**Table of formation energy, density, shear modulus and volume per atom: crystals that contain tin**

The table below lists the formation energy, density, shear modulus and volume per atom of 9 crystals that contain tin, calculated at the MACE-MPA-0 level with MACE 0.3.16.

| crystal | structure | formation energy (eV/atom) | density (g/cm³) | shear modulus (GPa) | volume per atom (Å³) |
|---|---|---|---|---|---|
| MnSnSe3 | R3 | −0.39 | 5.49 | 16 | 24.85 |
| Ni4Ag2Au3Sn3 | P-3m1 | −0.05 | 11.80 | 17 | 16.39 |
| CdCu2SnSeS3 | Cm | −0.41 | 4.89 | 20 | 22.62 |
| BaSnTeO2 | P4/mmm | −1.19 | 5.83 | 23 | 23.69 |
| Si6SnC | R3m | 0.23 | 3.29 | 29 | 18.91 |
| Ni6Cu2AuSn3 | Immm | −0.13 | 10.31 | 32 | 13.85 |
| MnNi2Sn | Heusler | −0.19 | 8.66 | 42 | 13.95 |
| CaTi2SnO6 | Amm2 | −2.90 | 4.32 | 44 | 13.47 |
| Si6GeSn2C7 | Imm2 | 0.33 | 4.44 | 62 | 13.15 |

At the top of the range for shear modulus is Si6GeSn2C7, with 62 GPa. At the bottom is MnSnSe3, with 16 GPa. Broadly, shear modulus and volume per atom move in opposite directions: where the shear modulus is higher, the volume per atom is usually smaller. BaSnTeO2 and Ni4Ag2Au3Sn3 are an exception: the shear modulus of BaSnTeO2 is higher (23 GPa against 17 GPa), but its volume per atom of 23.69 Å³ is larger than that of Ni4Ag2Au3Sn3 (16.39 Å³).